The table lists the formation energy and volume per atom of 10 crystals of two elements, calculated with vdW-DF-C09 in SIESTA.

| crystal | structure | formation energy (eV/atom) | volume per atom (Å³) |
|---|---|---|---|
| WO3 | Cmcm | -2.3166 | 14.02 |
| GaSe | rock salt | -0.4605 | 20.85 |
| InSn4 | Ccce | 0.0282 | 28.45 |
| Fe2Ni | antifluorite | 0.6132 | 13.13 |
| IrRu5 | R32 | -0.0411 | 13.53 |
| Au2O3 | Fdd2 | -0.1429 | 13.05 |
| PdSn4 | Ccce | -0.2732 | 24.36 |
| CaSi2 | CdI2 type | -0.4648 | 21.16 |
| CaSi2 | I4_1/amd | -0.4656 | 20.33 |
| PdSi2 | fluorite | -0.1830 | 16.35 |

For these crystals, the volume per atom and the formation energy appear unrelated.